### Table of longitudinal speed of sound and maximum atomic spin moment for crystals of space group Fm-3m

Each row holds one of 6 crystals of space group Fm-3m. The columns give longitudinal speed of sound and maximum atomic spin moment. The values come from calculations with r2SCAN in VASP 6.6.1.

```
crystal,longitudinal speed of sound (km/s),max. spin moment of an atom (μB)
Ba2GaOsO6,6.030,2.03
Ba2MnWO6,5.583,4.49
Ba2CoWO6,5.133,2.69
Ba2InOsO6,5.871,2.09
MnNi6Sn,5.686,3.75
Ba2AlOsO6,6.352,2.00
```

A higher longitudinal speed of sound mostly goes with a smaller maximum atomic spin moment. This is a tendency, not a strict rule. One exception is Ba2MnWO6. Its longitudinal speed of sound of 5.583 km/s exceeds the 5.133 km/s of Ba2CoWO6. Its maximum atomic spin moment, 4.49 μB, is nevertheless larger than the 2.69 μB of Ba2CoWO6. The longitudinal speed of sound is highest for Ba2AlOsO6 (6.352 km/s). It is lowest for Ba2CoWO6 (5.133 km/s).